**Films that contain arsenic: mean nearest-neighbour distance and electron affinity**

The table below lists the mean nearest-neighbour distance and electron affinity of 12 films that contain arsenic. I calculate all values with PBE in VASP 6.6.1.

<table>
<tr><th>crystal</th><th>crystal structure</th><th>film</th><th>mean nearest-neighbour distance (Å)</th><th>electron affinity (eV)</th></tr>
<tr><td>Al4GaAs5(100)</td><td>Imm2</td><td>6.1 Å</td><td>2.4674</td><td>4.95</td></tr>
<tr><td>Ga5As3P2(11-20)</td><td>R3m</td><td>6.0 Å</td><td>2.4107</td><td>4.75</td></tr>
<tr><td>Ga3SbAs2(010)</td><td>Imm2</td><td>6.3 Å</td><td>2.5247</td><td>4.53</td></tr>
<tr><td>GaIn4Sb3As2(11-20)</td><td>R3m</td><td>6.8 Å</td><td>2.7047</td><td>4.34</td></tr>
<tr><td>Ga3As2P(010)</td><td>Imm2</td><td>12.0 Å</td><td>2.4131</td><td>3.94</td></tr>
<tr><td>SbAsTe2S(010)</td><td>C2/m</td><td>8.1 Å</td><td>2.5102</td><td>3.89</td></tr>
<tr><td>Ga2AsP(100)</td><td>Pmn2_1</td><td>7.9 Å</td><td>2.3763</td><td>3.78</td></tr>
<tr><td>Al4GaSbAs4(11-20)</td><td>R3m</td><td>4.1 Å</td><td>2.4457</td><td>3.69</td></tr>
<tr><td>GaInBiAs(11-20)</td><td>R3m</td><td>4.5 Å</td><td>2.5772</td><td>3.69</td></tr>
<tr><td>Ga5Sb2As3(100)</td><td>C2</td><td>14.1 Å</td><td>2.5518</td><td>3.68</td></tr>
<tr><td>ZnAs(010)</td><td>Pbca</td><td>3.7 Å</td><td>2.4335</td><td>3.60</td></tr>
<tr><td>Al5As2N3(100)</td><td>I-4m2</td><td>3.5 Å</td><td>1.9959</td><td>3.51</td></tr>
</table>

The electron affinity is largest for Al4GaAs5(100), at 4.95 eV, and smallest for Al5As2N3(100), at 3.51 eV. The mean nearest-neighbour distance tells you little about the electron affinity here. The two show no clear link in this table. The mean nearest-neighbour distance hardly separates Ga5As3P2(11-20) (2.4107 Å) from ZnAs(010) (2.4335 Å), while the electron affinity does: 4.75 eV for Ga5As3P2(11-20), 3.60 eV for ZnAs(010).